# Table of maximum atomic spin moments for crystals of space group Pbam

The maximum atomic spin moments shown for these 9 crystals of space group Pbam come from r2SCAN calculations run in VASP. The crystal structures were relaxed with PBE+U beforehand. The mean atomic mass is derived from the formula alone.

| crystal | max. spin moment of an atom (μB) | mean atomic mass (u) |
|---|---|---|
| V2Al4O9 | 1.9 | 23.59 |
| Mg2MnO4 | 2.9 | 23.93 |
| V2Ga4O9 | 1.9 | 34.98 |
| RbMnOF3 | 3.3 | 35.57 |
| Cr4In2O9 | 2.9 | 38.77 |
| V2In4O9 | 1.7 | 47.01 |
| Al2Fe2Bi2O9 | 4.1 | 48.51 |
| Co4Bi2O9 | 0.4 | 53.18 |
| Lu2Mn2O5 | 4.4 | 59.98 |

Sorting the table by mean atomic mass leaves the maximum atomic spin moment without a clear pattern. Lu2Mn2O5 has the largest maximum atomic spin moment in the table (4.4 μB). The smallest belongs to Co4Bi2O9 (0.4 μB). Crystals that contain manganese, 3 in number, average 3.5 μB in maximum atomic spin moment. The remaining ones average 2.1 μB.